Volume per atom, density of states near the Fermi level and formation energy for a set of crystals that contain arsenic

We report calculated volume per atom, density of states near the Fermi level and formation energy for 14 crystals that contain arsenic. Calculations used LDA in CP2K 2026.2. Unlike the other columns, the mean atomic mass follows from the chemical formula rather than from calculation.

```
crystal,structure,volume per atom (Å³),DOS within 0.2 eV of the Fermi level (states/eV per atom),mean atomic mass (u),formation energy (eV/atom)
In5Sb4As,R3m,32.500,0.045,113.61,-0.12
Al2InBiAs2,P3m1,26.615,0.157,87.93,-0.18
Ga2Sb2As3P,R3m,25.773,0.282,79.84,0.06
Ga3SbAs4,P3m1,24.548,0.336,78.83,-0.09
SbAs2Te2S,P-3m1,23.956,0.467,93.14,0.07
MgSi2GeAs4,I-4,22.566,0.239,56.60,-0.02
MgSiAsP,R3m,21.882,0.368,39.57,-0.10
Zn2HgAsP,P4mm,20.107,0.367,87.45,0.12
Al3SbAsN,P3m1,19.527,0.207,48.61,-0.31
AlGa2As2N,P3m1,17.991,0.070,55.05,-0.35
V2SiAs2S2,P-6m2,16.811,0.570,49.13,-0.20
AlGa3AsN3,P3m1,13.379,0.107,44.14,-0.53
Al2GaAs2N5,R3m,12.575,0.399,34.36,-0.47
Ni6BAs2,P-62m,10.398,0.248,56.98,-0.33
```

The volume per atom of In5Sb4As, 32.500 Å³, is the maximum of the set. The minimum, 10.398 Å³, belongs to Ni6BAs2. A larger volume per atom is mostly accompanied by a higher mean atomic mass. For MgSiAsP and Ni6BAs2 the trend does not hold: MgSiAsP has the larger volume per atom (21.882 Å³, 10.398 Å³ for Ni6BAs2), and its mean atomic mass of 39.57 u is lower than the 56.98 u of Ni6BAs2. The 5 crystals that contain antimony have a mean volume per atom of 25.261 Å³, against 18.036 Å³ for the remainder.